### Computed density of states near the Fermi level and substitution energy of selected point defects in crystals that contain arsenic

For 6 point defects in crystals that contain arsenic, density of states near the Fermi level and substitution energy were computed at the LDA level using GPAW 26.7.0 and are summarized in the table.

| crystal | crystal structure | defect | DOS within 0.4 eV of the Fermi level (states/eV per atom) | substitution energy (eV) |
|---|---|---|---|---|
| AlInSbAs | P3m1 | Ge-doped, cell of 36 atoms | 0.105 | 0.235 |
| Ga2InSbAs2 | P3m1 | Te-doped, cell of 24 atoms | 0.131 | 0.188 |
| GaInSbAs | P3m1 | S-doped, cell of 36 atoms | 0.170 | -0.049 |
| Al2In2Sb3As | R3m | Pb-doped, cell of 32 atoms | 0.119 | 1.064 |
| SrCaAs4C2 | Pmmm | La-doped, cell of 32 atoms | 0.277 | -0.346 |
| Ga3Sb2As | P3m1 | Ge-doped, +3% biaxial strain in the (0001) plane, cell of 24 atoms | 0.156 | 0.659 |

A higher density of states near the Fermi level is mostly accompanied by a lower substitution energy. Pb-doped Al2In2Sb3As deviates from this trend: its density of states near the Fermi level (0.119 states/eV per atom) exceeds that of Ge-doped AlInSbAs (0.105 states/eV per atom), yet its substitution energy (1.064 eV) is higher than that of Ge-doped AlInSbAs (0.235 eV).

Only neutral defects are considered. Atoms added or removed are taken from or returned to the pure elements.